For 14 crystals of space group P4/mmm, I ran PBEsol calculations in GPAW and collected the formation energy and maximum atomic spin moment in the table below. The calculations do not produce the mean atomic mass. It is taken from the formula.

```
crystal,formation energy (eV/atom),mean atomic mass (u),max. spin moment of an atom (μB)
La2ScRuO6,-2.752,51.98,0.516
FeNiPd2,-0.059,81.84,3.105
La2AlFeO6,-2.887,45.66,2.058
Fe2PtIr,-0.117,124.75,2.697
VCo4Ni5,0.084,58.01,1.759
Mn2ZnAg,0.225,70.78,3.287
LaFe2BiO6,-1.778,55.56,2.493
MnCo,-0.036,56.94,1.473
AgRu,0.656,104.47,0.001
Fe5Co3Pd2,-0.013,66.89,2.968
MnFe6Ge,-0.038,57.83,2.453
Zn2CoAu,-0.106,96.67,0.220
MnFe5Co2Ni2,0.064,56.94,2.680
Fe3Co4Pt,-0.013,74.79,2.745
```

Mn2ZnAg has the largest maximum atomic spin moment in the table at 3.287 μB, and AgRu the smallest maximum atomic spin moment at 0.001 μB. The maximum atomic spin moment does not follow the mean atomic mass in any clear way across these crystals.